### Selenium-doped crystals and their change in volume per atom and maximum gap near the Fermi level

Set out below are the change in volume per atom and maximum gap near the Fermi level of 9 selenium-doped crystals. Every value was calculated with the unnamed plane-wave code, using PBE.

\begin{tabular}{lrrrr}
\hline
crystal & crystal structure & defect & change in volume (\%) & max. gap near the Fermi level (eV) \\
\hline
Ga4In3As2P5 & Cm & Se-doped, cell of 28 atoms & 1.480 & 0.336 \\
Al4SbAsP2 & Pm & Se-doped, cell of 32 atoms & 0.190 & 0.532 \\
Ca2Be4As3P & Cm & Se-doped, cell of 50 atoms & -0.004 & 0.674 \\
Li3N & P6/mmm & Se-doped, +1\% biaxial strain in the (0001) plane, cell of 32 atoms & 4.656 & 0.792 \\
Al2AsP & P-4m2 & Se-doped, cell of 32 atoms & 0.465 & 1.387 \\
MnS & Cmc2\_1 & Se-doped, cell of 32 atoms & 1.034 & 1.401 \\
BaSrCa2N2Cl2 & R3m & Se-doped, cell of 32 atoms & 0.591 & 1.872 \\
Hg3S2Cl2 & I2\_13 & Se-doped, cell of 28 atoms & 0.706 & 1.923 \\
KCl & rock salt & Se-doped, cell of 32 atoms & 1.480 & 3.654 \\
\hline
\end{tabular}

One looks in vain here for a systematic link between the change in volume per atom and the maximum gap near the Fermi level. At 4.656 %, the change in volume per atom of Se-doped Li3N is the largest in the table, whereas that of Se-doped Ca2Be4As3P, at −0.004 %, is the smallest.